## Computed layer spacing, energy above the bulk and density of states near the Fermi level for sheets that contain lanthanum

The table below lists the layer spacing, energy above the bulk and density of states near the Fermi level of 8 sheets that contain lanthanum, all calculated with PBE+D3(BJ) in VASP.

| crystal | form | layer spacing (Å) | energy above the bulk (J/m²) | DOS within 0.2 eV of the Fermi level (states/eV per atom) |
|---|---|---|---|---|
| La2C2IBr | 2 layers | 10.366 | 0.2 | 0.33 |
| LaYTe6 | 2 layers | 12.844 | 0.4 | 0.24 |
| LaZrBr2 | 3 layers | 9.797 | 0.3 | 1.13 |
| LaYC2I2 | 2 layers | 10.556 | 0.3 | 0.29 |
| LaCeTeI2 | 2 layers | 10.955 | 0.3 | 1.44 |
| LaLuTe6 | 2 layers | 12.740 | 0.4 | 0.24 |
| La2TeI2 | 2 layers | 10.877 | 0.3 | 0.50 |
| LaBr2 | 3 layers | 6.885 | 0.3 | 1.47 |

The density of states near the Fermi level and the layer spacing tend to move in opposite directions: where the density of states near the Fermi level is higher, the layer spacing is mostly smaller. The tendency does not hold for every pair. LaCeTeI2 has the higher density of states near the Fermi level (1.44 states/eV per atom against 0.33 states/eV per atom for La2C2IBr), yet its layer spacing of 10.955 Å is larger than that of La2C2IBr, at 10.366 Å.